# On the band gap, density and lattice parameter a of crystals of space group P-43m

PBEsol0 calculations in VASP give the band gap, density and lattice parameter a shown below for 7 crystals of space group P-43m. Only the mean atomic mass is not a calculated quantity, as it is set by the formula.

| crystal | band gap (eV) | density (g/cm³) | a (Å) | mean atomic mass (u) |
|---|---|---|---|---|
| Mg3CdS4 | 4.41 | 2.86 | 5.6707 | 39.2 |
| Ga3InAs4 | 1.65 | 5.54 | 5.7188 | 78.0 |
| Ga3InSb4 | 1.14 | 5.75 | 6.1637 | 101.4 |
| Ga3InP4 | 2.71 | 4.42 | 5.5201 | 56.0 |
| B4AsN3 | 2.25 | 4.41 | 3.9225 | 20.0 |
| B4As3N | 1.64 | 5.23 | 4.4751 | 35.3 |
| MgCd3S4 | 3.26 | 4.24 | 5.7687 | 61.2 |

- Ga3InSb4 shows the highest density here (5.75 g/cm³), while Mg3CdS4 shows the lowest (2.86 g/cm³).
- Crystals whose band gap is larger tend to have a lower density.
- This does not hold for Ga3InAs4 and B4As3N. Although Ga3InAs4 has the larger band gap (1.65 eV against 1.64 eV), its density of 5.54 g/cm³ is higher than the 5.23 g/cm³ of B4As3N.
- The density grows steadily down the group (Ga3InP4 4.42 g/cm³, Ga3InAs4 5.54 g/cm³, Ga3InSb4 5.75 g/cm³).
- Crystals that contain indium (3 in all) average 5.24 g/cm³ in density, against 4.19 g/cm³ for the remaining ones.